**Crystals of three elements: reflectance at 589 nm and onset of strong absorption**

Below are reflectance at 589 nm and onset of strong absorption for 7 crystals of three elements. The values were computed with r2SCAN (shifted to the DD-PBE0 gap), using VASP.

<table>
<tr><th>crystal</th><th>reflectance at 589 nm (%)</th><th>onset of absorption above 10 per μm (eV)</th></tr>
<tr><td>SiC2N4 (Pn-3m)</td><td>4.3</td><td>7.628</td></tr>
<tr><td>Zn2SiO4 (I-42d)</td><td>6.1</td><td>6.717</td></tr>
<tr><td>Zn2GeO4 (I-42d)</td><td>7.6</td><td>5.113</td></tr>
<tr><td>BaTiO3 (P4mm)</td><td>15.6</td><td>4.183</td></tr>
<tr><td>PbTiO3 (P4mm)</td><td>17.0</td><td>4.764</td></tr>
<tr><td>MgSiP2 (I-42d)</td><td>25.5</td><td>3.366</td></tr>
<tr><td>B2AsP (P-4m2)</td><td>26.2</td><td>3.990</td></tr>
</table>

In most cases, the higher the reflectance at 589 nm, the lower the onset of strong absorption. PbTiO3 and BaTiO3 depart from this. The reflectance at 589 nm of PbTiO3 is higher (17.0 % against 15.6 %), but its onset of strong absorption is higher (4.764 eV against 4.183 eV).